Table of minimum direct gap, electron affinity and ionisation energy for films that contain indium

Below are the minimum direct gap, electron affinity and ionisation energy of 8 films that contain indium. All values come from calculations with revTPSS in VASP. The structures used here come from an earlier relaxation with PBEsol.

| crystal | crystal structure | film | minimum direct gap (eV) | electron affinity (eV) | ionisation energy (eV) |
|---|---|---|---|---|---|
| InAlN2(110) | P4/mmm | 8.8 Å | 1.659 | 3.16 | 3.7 |
| GaInSb2(11-20) | – | 9 Å, Sb at the surface | 1.241 | 3.82 | 4.8 |
| AlGaInSb3(11-20) | P3m1 | 8.9 Å | 1.158 | 3.99 | 4.7 |
| YSc2InN4(100) | I-4m2 | 4.6 Å | 1.083 | 2.41 | 3.5 |
| Y2Sc2InN5(010) | Immm | 7.0 Å | 0.839 | 2.87 | 3.6 |
| In3Sb2P(010) | Imm2 | 6.7 Å | 0.742 | 4.52 | 4.8 |
| Ga3In2SbAs4(010) | Cm | 6.3 Å | 0.654 | 4.68 | 4.9 |
| AlIn2N3(010) | Imm2 | 15.2 Å | 0.635 | 4.46 | 5.0 |

There is a general trend in the table. When the ionisation energy is higher, the electron affinity is in most cases larger as well. Compare GaInSb2(11-20) with AlGaInSb3(11-20): the ionisation energy is higher for GaInSb2(11-20) (4.8 eV) than for AlGaInSb3(11-20) (4.7 eV), while the electron affinity of GaInSb2(11-20) (3.82 eV) is smaller than that of AlGaInSb3(11-20) (3.99 eV). This is an exception to the tendency.